Using PBE in the unnamed code, we obtain the volume per atom and density of 11 crystals that contain cadmium. The table below lists the results. The mean atomic mass in the table is not a result of the calculations but follows from the formula.

```
crystal,volume per atom (Å³),mean atomic mass (u),density (g/cm³)
CdMo (P4/mmm),17.7,104,9.796
BeCdF4 (P4/mmm),13.8,33,3.953
Cd4Te (F-43m),30.4,115,6.317
GaCd (CsCl type),21.8,91,6.953
Cd2TeI2 (P4/mmm),42.4,121,4.749
Cd5HgS6 (P2),23.3,80,5.674
CdSi3 (P4/mmm),17.6,49,4.639
Cd3C (Cu3Au type),18.1,87,7.995
CdS (Fd-3m),20.0,72,6.006
CdTe (P4/mmm),27.1,120,7.359
Cd2H3 (R-3c),14.6,46,5.187
```

Where the volume per atom is larger, the mean atomic mass is mostly higher too. Cd5HgS6 and CdMo go against this tendency: Cd5HgS6 has the larger volume per atom (23.3 Å³ against 17.7 Å³), yet its mean atomic mass is lower (80 u against 104 u).